### Table of band gaps for crystals of 5 elements

The band gaps given here for 15 crystals of 5 elements were calculated, with revPBE as the method and GPAW as the code. The crystal structures were relaxed beforehand with r2SCAN, a different method from the one used for these values. The mean atomic mass is not a result of the calculations. It follows directly from the formula. Keep in mind that revPBE usually gives band gaps that are smaller than measured.

| crystal | mean atomic mass (u) | band gap (eV) |
|---|---|---|
| Sc2TaNbN4O2 (Amm2) | 45.2 | 1.346 |
| Sr2Pd4SbAs2P (P4mm) | 90.3 | 0.000 |
| Sr2AlGaSi2H2 (Pm) | 41.3 | 0.483 |
| ZrWSn2Se4S4 (P2) | 79.7 | 0.000 |
| ZrHfTaNbO8 (Cmm2) | 56.0 | 0.000 |
| Ta2WMoCN (Pm) | 111.3 | 0.000 |
| MgCdSiGeO6 (R3) | 33.3 | 2.842 |
| MgCdWGeO6 (R3) | 48.9 | 1.693 |
| Sr4AlGa3Si4H4 (P3m1) | 43.9 | 0.521 |
| ZrHfTiGeO8 (Pm) | 43.2 | 3.448 |
| Al8In2Sb2As3P5 (Cm) | 53.4 | 0.541 |
| KLaHfTiO6 (F-43m) | 50.0 | 2.459 |
| ZrWSn2Se4S4 (C2/m) | 79.7 | 0.000 |
| Sr4Al3GaSi4H4 (P3m1) | 38.6 | 0.494 |
| HfSi2Ge4SnO16 (Cm) | 37.5 | 2.031 |

Sr4AlGa3Si4H4 and ZrHfTiGeO8 have nearly the same mean atomic mass (43.9 u and 43.2 u), but clearly different band gap: 0.521 eV against 3.448 eV. In most cases, the crystal with the higher mean atomic mass has the smaller band gap. Compare KLaHfTiO6 and Sr4Al3GaSi4H4: KLaHfTiO6 has a higher mean atomic mass, 50.0 u against 38.6 u, and still its band gap of 2.459 eV is larger than the 0.494 eV of Sr4Al3GaSi4H4. Likewise, MgCdWGeO6 has a higher mean atomic mass than Sr2AlGaSi2H2, at 48.9 u compared with 41.3 u, and still its band gap is larger, with 1.693 eV for MgCdWGeO6 against 0.483 eV for Sr2AlGaSi2H2. The mean band gap is 2.503 eV among the 4 crystals that contain germanium and 0.531 eV among all others.